**Band gaps of crystals of space group Fm-3m**

Calculations with PBE+D3(BJ), run in GPAW, supplied the band gaps of the 11 crystals of space group Fm-3m collected in the table below. All values refer to crystal structures that were relaxed beforehand with PBEsol. The mean atomic mass does not come from the calculations at all but simply from the composition in the formula.

| crystal | mean atomic mass (u) | band gap (eV) |
|---|---|---|
| NaLi7F8 | 13.97 | 8.57 |
| NaPF6 | 20.99 | 7.24 |
| K2SiF6 | 24.47 | 7.57 |
| NaSr2ClO6 | 32.97 | 1.27 |
| NaSr2BrO6 | 37.41 | 1.11 |
| NaSr2IO6 | 42.11 | 2.66 |
| Cs2AgSbF6 | 60.94 | 2.26 |
| Cs2AgSbCl6 | 70.81 | 1.20 |
| Cs2AgSbBr6 | 97.49 | 0.70 |
| Ba3Sr | 124.90 | 0.00 |
| Cs2AgSbI6 | 125.69 | 0.24 |

The band gap spans a range from 0.00 eV for Ba3Sr up to 8.57 eV for NaLi7F8. In most cases, the crystals with the higher mean atomic mass turn out to be the ones with the smaller band gap.

NaSr2IO6 and NaSr2ClO6 go against the tendency: NaSr2IO6 has the higher mean atomic mass of the two (42.11 u against 32.97 u), while its band gap is larger (2.66 eV against 1.27 eV). The same kind of departure appears for Cs2AgSbF6 and NaSr2BrO6. Here Cs2AgSbF6 is the crystal with the higher mean atomic mass, at 60.94 u rather than 37.41 u, but its band gap, 2.26 eV, is larger than the 1.11 eV of NaSr2BrO6.